This table collects 9 crystals that contain tantalum. Their elastic constant C11, formation energy and Debye temperature were calculated with UPET 0.3.1 at the PET-OMat-S level. The calculations do not tell us which of these crystals can be made, and a few of them have only been studied on paper.

| crystal | structure | C11 (GPa) | formation energy (eV/atom) | elastic Debye temperature (K) |
|---|---|---|---|---|
| TaN | P-62m | 515 | −1.188 | 523.5 |
| TiTa2Si2 | P4/mbm | 329 | −0.668 | 453.4 |
| Ta3Co7W3 | R3m | 393 | −0.146 | 383.8 |
| Ta6Al7 | R-3m | 281 | −0.249 | 381.9 |
| TaW6 | R-3 | 438 | −0.050 | 334.7 |
| TaInCoRu | P4mm | 274 | −0.211 | 320.6 |
| Ta3Mn3Al2 | R3m | 248 | −0.136 | 308.7 |
| TiTaAlMo | F-43m | 190 | −0.218 | 282.3 |
| Ta2NbVSi2 | P3m1 | 218 | 0.026 | 261.0 |

On the whole, formation energy and Debye temperature move in opposite directions here: a higher formation energy usually comes with a lower Debye temperature. An example that goes the other way: the formation energy of TaW6 (−0.050 eV/atom) is higher than that of TiTaAlMo (−0.218 eV/atom), and still TaW6 has a higher Debye temperature, 334.7 K compared with 282.3 K.